Films that contain palladium: work function, surface energy and density of states near the Fermi level

Values of work function, surface energy and density of states near the Fermi level for 16 films that contain palladium. They were calculated in Quantum ESPRESSO 7.5 with PBE.

| crystal | crystal structure | film | work function (eV) | surface energy (J/m²) | DOS within 0.2 eV of the Fermi level (states/eV per atom) |
|---|---|---|---|---|---|
| LaPd2Ge2(100) | I4/mmm | 8.8 Å | 4.0 | 1.1 | 0.6 |
| PdPb2(101) | I4/mcm | 4.5 Å | 4.0 | 0.5 | 0.5 |
| PdPt(110) | I4_1/amd | 5.6 Å | 5.2 | 1.8 | 2.3 |
| PdPtSi2(010) | Pmc2_1 | 18.2 Å | 4.8 | 1.9 | 0.4 |
| Pd2BiSb(11-20) | P-6m2 | 8.4 Å | 4.5 | 0.7 | 0.5 |
| Pd2SiGe(010) | Pmn2_1 | 11.6 Å | 4.6 | 1.2 | 0.5 |
| PdSe2(100) | Pbca | 6.3 Å | 5.1 | 0.2 | 0.3 |
| CoPdSeO(11-20) | R3m | 7.9 Å | 5.0 | 0.4 | 0.7 |
| NbPd2MoSi2(100) | Pmn2_1 | 3.7 Å | 4.7 | 1.9 | 0.7 |
| AlNiPdBi(100) | Pmn2_1 | 4.2 Å | 4.3 | 1.0 | 0.5 |
| AlPd2(010) | Pnma | 8.2 Å | 4.6 | 1.6 | 0.5 |
| ScZnAlPd(110) | F-43m | 9.0 Å | 4.1 | 1.2 | 0.6 |
| AuPd(11-20) | R-3m | 4.3 Å | 5.0 | 1.3 | 1.1 |
| HfPdBi(110) | I4mm | 14.3 Å | 4.0 | 1.0 | 0.7 |
| HfPd2(110) | I4/mmm | 4.8 Å | 4.2 | 1.5 | 0.6 |
| LiAg3Pd2H4(010) | Amm2 | 6.9 Å | 4.5 | 0.5 | 0.2 |

No clear trend connects surface energy with work function for these crystals.